For this part of the report we calculated the density and volume per atom of 11 crystals that contain tin using r2SCAN+SOC in VASP, and the results are collected in the table.

<table>
<tr><th>crystal</th><th>structure</th><th>density (g/cm³)</th><th>volume per atom (Å³)</th></tr>
<tr><td>Si5GeSn4</td><td>Cm</td><td>4.44</td><td>25.74</td></tr>
<tr><td>GeSnTeS</td><td>P4/mmm</td><td>5.63</td><td>25.88</td></tr>
<tr><td>Sn3PbSe3S</td><td>P4/mmm</td><td>6.42</td><td>26.91</td></tr>
<tr><td>Mg2Sn</td><td>antifluorite</td><td>3.58</td><td>25.84</td></tr>
<tr><td>SiSnC2</td><td>P-4m2</td><td>5.46</td><td>12.99</td></tr>
<tr><td>SiGeSn2</td><td>P-4m2</td><td>5.01</td><td>28.04</td></tr>
<tr><td>MgSn</td><td>R-3m</td><td>4.96</td><td>23.95</td></tr>
<tr><td>Si5Sn4C</td><td>Cm</td><td>4.59</td><td>22.68</td></tr>
<tr><td>SnPbTe2</td><td>P4/mmm</td><td>7.18</td><td>33.61</td></tr>
<tr><td>Ni3Sn4</td><td>C2/m</td><td>8.73</td><td>17.69</td></tr>
<tr><td>Sn2SeS</td><td>Pmm2</td><td>5.50</td><td>26.32</td></tr>
</table>

Of all the crystals in the table, Ni3Sn4 has the highest density (8.73 g/cm³) and Mg2Sn the lowest (3.58 g/cm³). In this table we could not see any clear relation between the density and the volume per atom. In terms of per-atom quantities, density is just mass divided by volume. Taking the mean atomic mass in u and the volume per atom in Å³, we multiply their ratio by 1.6605 to get g/cm³. If we only looked at the density, SiSnC2 and Sn2SeS would seem alike (5.46 g/cm³ and 5.50 g/cm³), but the volume per atom separates them clearly (12.99 Å³ against 26.32 Å³).